The table below holds the band gap, lattice parameter a and density of states near the Fermi level of 11 crystals with the cubic perovskite structure. All values were calculated with SCAN in VASP 6.6.1.

```
crystal  band gap (eV)   a (Å)  DOS within 0.2 eV of the Fermi level (states/eV per atom)
LaFeO3           0.000  3.8844                                                      0.295
BaRuO3           0.000  4.0125                                                      0.255
TaPbO3           0.000  4.0365                                                      0.435
BaMoO3           0.000  4.0429                                                      0.384
NbPbO3           0.000  4.0735                                                      0.394
VPbS3            0.000  4.6384                                                      0.612
TiPbS3           0.000  4.7426                                                      0.227
BaTiS3           0.000  4.8207                                                      0.155
KNbS3            0.000  4.8474                                                      0.380
CsCuCl3          0.000  4.9169                                                      0.333
KNbSe3           0.000  5.0874                                                      0.449
```

The lattice parameter a of KNbSe3, 5.0874 Å, is the largest in the table, and that of LaFeO3, 3.8844 Å, is the smallest. No clear relation between density of states near the Fermi level and lattice parameter a emerges from the table. Among the crystals, 5 contain oxygen. Their mean lattice parameter a is 4.0100 Å, that of the others 4.8422 Å.